Calculated bulk modulus and formation energy of crystals that contain nickel

The table lists bulk modulus and formation energy for 16 crystals that contain nickel. All values were calculated with PBEsol in Quantum ESPRESSO.

\begin{tabular}{lrrr}
\hline
crystal & structure & bulk modulus (GPa) & formation energy (eV/atom) \\
\hline
NiSb2O6 & P-31m & 146.9 & -1.172 \\
Sc4NiPd3Sb4 & P-43m & 112.9 & -1.035 \\
ZrNi2Si2 & I4/mmm & 186.0 & -0.888 \\
ZrHfNi4Si4 & Cmmm & 189.2 & -0.856 \\
Hf3TiNi4Si4 & P-43m & 166.0 & -0.821 \\
Al4Ni3Rh & Im-3m & 181.1 & -0.729 \\
Al2NiRu & Heusler & 196.5 & -0.666 \\
Al2NiCu & Heusler & 153.9 & -0.447 \\
Ni3PtSi8 & Pm-3m & 156.4 & -0.434 \\
TaGaNi2 & Heusler & 217.0 & -0.381 \\
NiS & rock salt & 156.2 & -0.316 \\
MgNi2Sn & Heusler & 129.6 & -0.291 \\
Al5Ni & P4/mmm & 100.2 & -0.210 \\
TaNbNi2 & P4/mmm & 217.9 & -0.164 \\
Ti2Ni & antifluorite & 129.8 & 0.058 \\
NiRu & P4/mmm & 289.2 & 0.171 \\
\hline
\end{tabular}

Of all entries, NiRu has the highest bulk modulus (289.2 GPa) and Al5Ni the lowest (100.2 GPa). No consistent trend links the bulk modulus to the formation energy across these crystals.